## Crystals that contain germanium: volumes per atom

For 6 crystals that contain germanium I calculated the volumes per atom with LDA, running the calculations in GPAW. The table lists the results. The mean atomic mass follows from the chemical formula alone, so it is not a computed result.

| crystal | structure | volume per atom (Å³) | mean atomic mass (u) |
|---|---|---|---|
| Cs2Ge2I2Br3Cl | P1 | 33.3 | 94.00 |
| SiGe9 | Cm | 22.0 | 68.18 |
| HfTiGe2 | P4/mmm | 17.7 | 92.90 |
| Ge3C | P3m1 | 16.6 | 57.48 |
| MoSiGe | Pmn2_1 | 14.4 | 65.55 |
| HfGeO4 | P2_1/m | 10.9 | 52.52 |

As a rule, the volume per atom is larger where the mean atomic mass is higher, though not in every case. This does not hold for HfTiGe2 and SiGe9: HfTiGe2 has the higher mean atomic mass of the two, 92.90 u against 68.18 u, and still the smaller volume per atom, 17.7 Å³ against 22.0 Å³. The volume per atom ranges from 10.9 Å³ for HfGeO4 up to 33.3 Å³ for Cs2Ge2I2Br3Cl.